**Computed band gaps for a set of crystals of three elements**

The following table reports calculated band gaps for 12 crystals of three elements, obtained with G0W0@PBEsol in VASP 6.6.1. The geometries underlying these results were relaxed with PBEsol in a preceding step. Unlike the other columns, the mean atomic mass does not result from the calculations and is obtained from the formula alone.

```
crystal	structure	mean atomic mass (u)	band gap (eV)
Zr3HfO8	P-43m	48	5.7
LaAlO3	Imma	43	5.4
CaZnO2	R-3m	34	4.5
Ca3CdO4	Cmmm	37	4.2
SnSiO4	P2_1/c	35	4.1
CsKS	P4/nmm	68	3.9
Mg2TeSe	P-4m2	64	3.1
ScInN2	R-3m	47	3.0
KBiS2	R-3m	78	2.2
Ga3AsP2	P3m1	58	1.8
Tl3SbS3	R3m	119	1.7
NbCoSn	half-Heusler	90	1.0
```

The band gap ranges from 1.0 eV for NbCoSn to 5.7 eV for Zr3HfO8. For the majority of entries, a crystal whose mean atomic mass is higher than that of another has a smaller band gap. Comparing Zr3HfO8 and SnSiO4 shows a deviation from this behaviour, since Zr3HfO8 combines a higher mean atomic mass (48 u against 35 u) with a band gap that is larger (5.7 eV against 4.1 eV). The 5 crystals that contain oxygen have a mean band gap of 4.8 eV, compared with 2.4 eV for the remaining crystals.